## Maximum gap near the Fermi level, change in volume per atom and distance to the site's neighbours across barium-doped crystals

The numbers below are calculated, not measured: maximum gap near the Fermi level, change in volume per atom and distance to the site's neighbours for 8 barium-doped crystals, obtained with r2SCAN in GPAW 26.7.0.

| crystal | crystal structure | defect | max. gap near the Fermi level (eV) | change in volume (%) | mean distance to neighbours (Å) |
|---|---|---|---|---|---|
| CsCl | rock salt | Ba-doped, cell of 32 atoms | 5.30 | -1.624 | 3.1494 |
| RbCdF3 | cubic perovskite | Ba-doped, cell of 40 atoms | 3.82 | 1.489 | 2.9324 |
| SrSiO3 | cubic perovskite | Ba-doped, cell of 40 atoms | 3.47 | 1.498 | 2.6537 |
| CsRbH2 | P4/mmm | Ba-doped, cell of 32 atoms | 2.81 | 0.878 | 2.9223 |
| KMgP | P4/nmm | Ba-doped, cell of 24 atoms | 2.12 | 0.562 | 3.5812 |
| K4HgP2 | R-3m | Ba-doped, cell of 28 atoms | 1.29 | 0.027 | 3.6754 |
| SrCd2As2 | P-3m1 | Ba-doped, cell of 30 atoms | 0.65 | 1.285 | 3.2667 |
| CsCd4As3 | P4/mmm | Ba-doped, cell of 32 atoms | 0.35 | -2.633 | 4.1185 |

In this set, Ba-doped CsCd4As3 has the largest distance to the site's neighbours, 4.1185 Å, and Ba-doped SrSiO3 the smallest, 2.6537 Å. Looking down the columns, crystals with a larger change in volume per atom usually show a smaller distance to the site's neighbours. Ba-doped KMgP and Ba-doped CsCl go against the trend. The change in volume per atom is larger for Ba-doped KMgP (0.562 % versus -1.624 %), but the distance to the site's neighbours of Ba-doped KMgP (3.5812 Å) is larger than that of Ba-doped CsCl (3.1494 Å).